Calculations with LDA (VWN) in FLEUR give the band gaps of 9 crystals that contain strontium, collected in the table below. The atoms sit where a prior relaxation with PBEsol placed them. The column for mean atomic mass is the exception here: it is read off the formula, not computed.

<table>
<tr><th>crystal</th><th>mean atomic mass (u)</th><th>band gap (eV)</th></tr>
<tr><td>SrHfBi2Sb4 (P4/mmm)</td><td>146.39</td><td>0.000</td></tr>
<tr><td>SrTiSi2Sn2 (Amm2)</td><td>71.51</td><td>0.000</td></tr>
<tr><td>SrPd2P2 (I4/mmm)</td><td>72.48</td><td>0.000</td></tr>
<tr><td>SrInCdSb2 (P3m1)</td><td>111.67</td><td>0.000</td></tr>
<tr><td>Sr3BiN (Pm-3m)</td><td>97.17</td><td>0.206</td></tr>
<tr><td>SrPbS2 (P4/mmm)</td><td>89.73</td><td>0.752</td></tr>
<tr><td>LiSrH3 (cubic perovskite)</td><td>19.52</td><td>1.497</td></tr>
<tr><td>BaSrHf2O6 (R3m)</td><td>67.79</td><td>3.591</td></tr>
<tr><td>SrHfO3 (P4/mbm)</td><td>62.82</td><td>3.609</td></tr>
</table>

As a rule, the band gap falls as the mean atomic mass rises in this table. Sr3BiN and SrTiSi2Sn2 go against this tendency. Sr3BiN has the higher mean atomic mass (97.17 u against 71.51 u), yet its band gap is larger than that of SrTiSi2Sn2: 0.206 eV compared with 0.000 eV.